Crystals of the CsCl type: longitudinal speed of sound, elastic constant C11, lattice parameter a and shear modulus

We calculated the longitudinal speed of sound, elastic constant C11, lattice parameter a and shear modulus of 10 crystals of the CsCl type with PET-OMAD-S, using UPET. The table shows the results.

| crystal | longitudinal speed of sound (km/s) | C11 (GPa) | a (Å) | shear modulus (GPa) |
|---|---|---|---|---|
| AlRu | 6.453 | 299.7 | 2.974 | 98.9 |
| InNi | 4.285 | 150.9 | 3.101 | 38.7 |
| VCr | 5.994 | 339.9 | 2.875 | 36.7 |
| LuHg | 2.901 | 100.6 | 3.591 | 28.5 |
| YHg | 3.241 | 90.4 | 3.664 | 26.7 |
| CaTl | 2.771 | 42.8 | 3.826 | 15.8 |
| LiPb | 2.492 | 50.5 | 3.509 | 13.0 |
| SrTl | 2.367 | 31.3 | 4.028 | 11.0 |
| MgTl | 2.543 | 53.0 | 3.610 | 10.4 |
| CsAu | 1.860 | 23.4 | 4.159 | 8.3 |

The shear modulus of AlRu, 98.9 GPa, is the highest value in the table, and that of CsAu, 8.3 GPa, is the lowest. As a tendency, the shear modulus increases with the longitudinal speed of sound, so crystals with a higher longitudinal speed of sound mostly show a higher shear modulus. The tendency does not hold for VCr and InNi. Although the longitudinal speed of sound of VCr is higher (5.994 km/s against 4.285 km/s), its shear modulus is lower (36.7 GPa against 38.7 GPa).